The minimum direct gaps listed here for 8 crystals that contain hafnium are calculated values. We obtained them with PBE in Quantum ESPRESSO. The atomic positions and cell shapes were taken from a prior relaxation with PBEsol. The column with the mean atomic mass was not calculated. It is simply worked out from the chemical formula.

| crystal | minimum direct gap (eV) | mean atomic mass (u) |
|---|---|---|
| HfSiO4 (P2) | 4.8 | 45 |
| Hf3GeO8 (P3) | 4.5 | 61 |
| ZrHfO4 (I4_1/a) | 4.4 | 56 |
| SrHfO3 (Amm2) | 4.2 | 63 |
| Sr3HfTiO7 (I4mm) | 2.2 | 50 |
| HfSiSn2O8 (Cmm2) | 2.1 | 48 |
| MgHfO3 (cubic perovskite) | 1.2 | 50 |
| HfSiC2 (P3m1) | 0.8 | 58 |

The minimum direct gap ranges from 0.8 eV for HfSiC2 to 4.8 eV for HfSiO4. The mean atomic mass and the minimum direct gap do not follow each other in any clear way here.